## Computed Young's modulus and bulk modulus of selected crystals that contain tellurium

The table below lists the Young's modulus and bulk modulus of 17 crystals that contain tellurium, as calculated with PET-OMAD-S in UPET.

```
crystal	Young's modulus (GPa)	bulk modulus (GPa)
Pd4TeSe7 (P3m1)	58	71.3
ZnSn2Pb3Te6 (C2/m)	53	43.4
KLiHgTe2 (I-4m2)	19	20.2
PtPbTeSe (R3m)	39	62.2
Ge5Sn2Te7 (C2/m)	69	46.7
CdCu2SnTeSe3 (Ama2)	50	55.4
K2HgSnTe4 (I-42m)	23	18.9
Mg5TeSe4 (I-4m2)	35	43.3
ZnIn2Te4 (I-4)	41	30.1
TlSbTe2 (R-3m)	45	33.6
BeTe (wurtzite)	99	59.1
Zn4TeSe2S (C2/m)	87	67.9
TaCuTe3 (Amm2)	58	53.9
BaSrTe2 (P4/mmm)	45	31.5
Hg6Te3Se2S (P3m1)	34	44.9
SrPdTe (I4_1md)	60	60.0
Sn4TeSeS2 (Cmmm)	59	51.2
```

In general, a higher Young's modulus goes together with a higher bulk modulus in this set, although the relation is not strict. One departure from this pattern concerns Ge5Sn2Te7 and PtPbTeSe. The Young's modulus of Ge5Sn2Te7 is higher (69 GPa against 39 GPa), while its bulk modulus is lower (46.7 GPa against 62.2 GPa). The 3 crystals that contain mercury have a mean bulk modulus of 28.0 GPa, against 50.7 GPa for the remaining entries. With 71.3 GPa, Pd4TeSe7 shows the highest bulk modulus of the set, while K2HgSnTe4, with 18.9 GPa, shows the lowest.